### Calculated c-axis Drude plasma energy, lattice parameter a and Fermi velocity for a set of crystals of space group P4/mmm

For 8 crystals of space group P4/mmm, the c-axis Drude plasma energy, lattice parameter a and Fermi velocity were computed with AM05 in VASP 6.6.1. The table shows them.

| crystal | c-axis Drude plasma energy (eV) | a (Å) | mean Fermi velocity (×10⁵ m/s) |
|---|---|---|---|
| AlNi | 7.3 | 2.852 | 7.12 |
| AgAu | 8.4 | 2.852 | 12.02 |
| NbRh | 7.9 | 2.824 | 6.17 |
| AuPd | 6.2 | 2.810 | 5.16 |
| CuAu | 8.4 | 2.776 | 9.72 |
| ZnNi | 7.9 | 2.677 | 7.27 |
| NiRu | 7.1 | 2.551 | 3.70 |
| NiCu | 5.3 | 2.464 | 2.84 |

As a tendency, a higher c-axis Drude plasma energy goes with a higher Fermi velocity. NbRh and AlNi go against this. The c-axis Drude plasma energy of NbRh is higher (7.9 eV against 7.3 eV), but its Fermi velocity is lower (6.17 ×10⁵ m/s against 7.12 ×10⁵ m/s).